# Crystals that contain oxygen compared by mean nearest-neighbour distance, electronic permittivity and static permittivity

The table below lists the mean nearest-neighbour distance, electronic permittivity and static permittivity of 11 crystals that contain oxygen, all calculated with PBE in VASP.

\begin{tabular}{lrrrr}
\hline
crystal & structure & mean nearest-neighbour distance (Å) & electronic relative permittivity & static relative permittivity \\
\hline
HfSnO4 & P-42\_1m & 2.09 & 4.59 & 18.9 \\
Si3GeO8 & Immm & 1.79 & 3.68 & 13.0 \\
ScTaO4 & I-4m2 & 2.01 & 4.75 & 37.9 \\
K2CO3 & P6\_3/mmc & 1.81 & 2.26 & 9.3 \\
PbTiO3 & P4mm & 1.99 & 6.15 & 32.9 \\
Mg2HfTiO6 & P4mm & 1.93 & 3.82 & 19.9 \\
SiGe3O8 & Cmmm & 1.85 & 4.23 & 14.5 \\
LiNbTeO6 & R3 & 1.93 & 5.27 & 29.9 \\
ZrHfO4 & Cmmm & 2.10 & 4.87 & 33.9 \\
SiO2 & P4\_32\_12 & 1.62 & 2.22 & 4.0 \\
LaYO3 & P2\_1/m & 2.29 & 4.61 & 23.0 \\
\hline
\end{tabular}

The largest mean nearest-neighbour distance here belongs to LaYO3, at 2.29 Å. The smallest mean nearest-neighbour distance belongs to SiO2, at 1.62 Å. As a rule, a larger mean nearest-neighbour distance goes along with a higher static permittivity in this table, though it doesn't hold for every pair.

HfSnO4 and LiNbTeO6 go against it. The mean nearest-neighbour distance of HfSnO4 is larger than that of LiNbTeO6 (2.09 Å and 1.93 Å), but the static permittivity of HfSnO4 is lower: 18.9 compared with 29.9. The same thing happens with LaYO3 and ScTaO4. The mean nearest-neighbour distance of LaYO3 is larger than that of ScTaO4 (2.29 Å vs. 2.01 Å), yet its static permittivity is lower (23.0 vs. 37.9). With 2.09 Å and 2.10 Å, HfSnO4 and ZrHfO4 are almost level in mean nearest-neighbour distance. Their static permittivity is another matter: 18.9 against 33.9.